Volume per atom and c-axis Drude plasma energy across crystals of two elements

Using GPAW with PBEsol, we computed the volume per atom and c-axis Drude plasma energy of 12 crystals of two elements. The table summarizes the results.

| crystal | volume per atom (Å³) | c-axis Drude plasma energy (eV) |
|---|---|---|
| Sc2C (R-3m) | 17.24 | 1.057 |
| PdTe2 (CdI2 type) | 23.74 | 5.417 |
| AlNi (P-3m1) | 12.65 | 5.109 |
| TiAl3 (I4/mmm) | 15.60 | 3.969 |
| HfTi (WC type) | 19.34 | 3.701 |
| Li2Pd (P6/mmm) | 13.73 | 7.952 |
| LiHg2 (P6/mmm) | 20.78 | 7.865 |
| ZrTi (WC type) | 19.60 | 3.372 |
| Al2Cu (P-3m1) | 14.43 | 5.918 |
| Cu2Pt (I4/mmm) | 12.67 | 6.560 |
| ZrAl (P4/mmm) | 18.75 | 4.773 |
| TiAl (I4_1/amd) | 15.98 | 3.072 |

Here the c-axis Drude plasma energy does not follow the volume per atom in any obvious way.